## Calculated transverse speed of sound, Poisson's ratio and volume per atom of crystals of two elements

Listed below are 12 crystals of two elements with their transverse speed of sound, Poisson's ratio and volume per atom, as obtained from optB88-vdW calculations in CP2K. The mean atomic mass listed in the table follows from the formula of each crystal rather than from the computed results.

| crystal | structure | transverse speed of sound (km/s) | mean atomic mass (u) | Poisson's ratio | volume per atom (Å³) |
|---|---|---|---|---|---|
| CaS | rock salt | 4.07 | 36.1 | 0.21 | 23.15 |
| InNi | CsCl type | 1.99 | 86.8 | 0.36 | 15.83 |
| SiGe | wurtzite | 3.84 | 50.4 | 0.19 | 22.17 |
| ReO3 | ReO3 type | 4.19 | 58.6 | 0.28 | 13.30 |
| TaP | rock salt | 2.76 | 106.0 | 0.30 | 16.31 |
| TaSe2 | Pa-3 | 2.10 | 113.0 | 0.34 | 22.03 |
| AlRu | CsCl type | 3.62 | 64.0 | 0.28 | 13.56 |
| OsO3 | ReO3 type | 4.00 | 59.6 | 0.28 | 13.19 |
| YZn | CsCl type | 2.40 | 77.1 | 0.28 | 22.74 |
| AlAs | zinc blende | 3.41 | 51.0 | 0.24 | 23.52 |
| AlAg3 | Cu3Au type | 1.74 | 87.6 | 0.37 | 17.42 |
| RuSi | CsCl type | 3.31 | 64.6 | 0.33 | 12.85 |

A tendency is seen for the transverse speed of sound to be lower where the mean atomic mass is higher. An exception to this tendency is ReO3: its mean atomic mass is higher than that of SiGe (58.6 u against 50.4 u), yet its transverse speed of sound is higher (4.19 km/s against 3.84 km/s). Of all entries, ReO3 has the highest transverse speed of sound, at 4.19 km/s, and AlAg3 the lowest, at 1.74 km/s.